### Maximum zone-centre phonon frequency without LO shift, maximum atomic spin moment, volume per atom and minimum optical phonon frequency for a set of crystals that contain manganese

The table below lists the maximum zone-centre phonon frequency without LO shift, maximum atomic spin moment, volume per atom and minimum optical phonon frequency of 10 crystals that contain manganese. All values were calculated with LDA in SIESTA.

<table>
<tr><th>crystal</th><th>max. phonon at Γ, no LO shift (cm⁻¹)</th><th>max. spin moment of an atom (μB)</th><th>volume per atom (Å³)</th><th>min. optical phonon at Γ (cm⁻¹)</th></tr>
<tr><td>MnB2 (P6/mmm)</td><td>927.81</td><td>1.6</td><td>7.2</td><td>397.9</td></tr>
<tr><td>MnFe2Co (P4/mmm)</td><td>225.50</td><td>0.0</td><td>9.7</td><td>98.0</td></tr>
<tr><td>Mn2GaNiN (P4/mmm)</td><td>697.92</td><td>1.4</td><td>10.3</td><td>99.6</td></tr>
<tr><td>Mn2FeNi (P4/mmm)</td><td>303.20</td><td>2.4</td><td>10.7</td><td>215.2</td></tr>
<tr><td>Mn2FeSb (F-43m)</td><td>257.29</td><td>2.6</td><td>12.5</td><td>203.3</td></tr>
<tr><td>MnAlRu2 (Heusler)</td><td>356.95</td><td>2.3</td><td>12.6</td><td>230.0</td></tr>
<tr><td>Mn2TeSe (P-6m2)</td><td>195.72</td><td>3.7</td><td>18.7</td><td>113.8</td></tr>
<tr><td>MnPtSb (half-Heusler)</td><td>182.44</td><td>3.8</td><td>19.0</td><td>175.2</td></tr>
<tr><td>MgMnTeSe (Pmm2)</td><td>276.89</td><td>4.4</td><td>27.9</td><td>52.1</td></tr>
<tr><td>MgMnTe2 (P3m1)</td><td>263.26</td><td>4.4</td><td>31.2</td><td>33.2</td></tr>
</table>

The 3 crystals that contain tellurium have a mean maximum atomic spin moment of 4.2 μB, compared with 2.0 μB for the others. The maximum atomic spin moment and the volume per atom tend to go together in this table: a larger maximum atomic spin moment usually comes with a larger volume per atom. The trend does not hold for MnB2 and MnFe2Co. The maximum atomic spin moment is 1.6 μB for MnB2 and 0.0 μB for MnFe2Co, while the volume per atom is 7.2 Å³ and 9.7 Å³ respectively, so the volume per atom of MnB2 is smaller.